**Computed mean nearest-neighbour distance and band gap of selected crystals of three elements**

For 8 crystals of three elements, the mean nearest-neighbour distance and band gap were calculated with r2SCAN+D3(BJ) using the unnamed code. The results are given in the table.

```
crystal,structure,mean nearest-neighbour distance (Å),band gap (eV)
TaAlO4,P-4m2,1.8982,3.5
YAl4N5,C2/m,2.0017,2.3
Zn3CdSe4,P-43m,2.4731,1.6
WSeS,C2/m,2.4425,1.1
GaCuTe2,I-42d,2.5734,0.8
LiTi2Ag,P4mm,2.7299,0.0
HfMo3N4,I4/mmm,2.1599,0.0
Pt3TeSe5,R3,2.5330,0.0
```

For most pairs of crystals in the table, the one with the larger mean nearest-neighbour distance has the smaller band gap. An exception is Zn3CdSe4: its mean nearest-neighbour distance is larger than that of HfMo3N4 (2.4731 Å against 2.1599 Å), yet its band gap is larger (1.6 eV against 0.0 eV).